Listed below are the formation energy and Young's modulus of 11 crystals of four elements. All values are calculated, with MACE-MPA-0 as the method and MACE as the program.

```
crystal      structure  formation energy (eV/atom)  Young's modulus (GPa)
ThHfSi2O8        I-4m2                       −3.40                    180
Ba2TiNbO6        Fm-3m                       −3.09                    221
Mg2ZnCuO4           Pm                       −1.87                     78
AlGaIn2O4        P-31m                       −1.86                    166
MgZn3Sn2O8        R-3m                       −1.77                    144
HfCoNiSi2         Cccm                       −0.76                    223
PdPtSiGe            Pc                       −0.53                    136
V2MnCoSb2          R3m                       −0.12                    109
ZnSiCS            P3m1                       −0.11                    128
AlCu3Ag3Sn          Pm                        0.01                     61
SiGePbC     I2_12_12_1                        0.46                     58
```

Of the crystals in the table, SiGePbC has the highest formation energy, at 0.46 eV/atom, and ThHfSi2O8 the lowest, at −3.40 eV/atom. A higher formation energy is, for the most part, accompanied by a lower Young's modulus.

One departure from the trend concerns HfCoNiSi2 and Mg2ZnCuO4. With a formation energy of −0.76 eV/atom, HfCoNiSi2 lies above Mg2ZnCuO4 at −1.87 eV/atom, but its Young's modulus, 223 GPa, is higher than that of Mg2ZnCuO4, 78 GPa. Taking separately the 5 crystals that contain oxygen, one obtains a mean formation energy of −2.40 eV/atom. The other crystals give a mean of −0.17 eV/atom.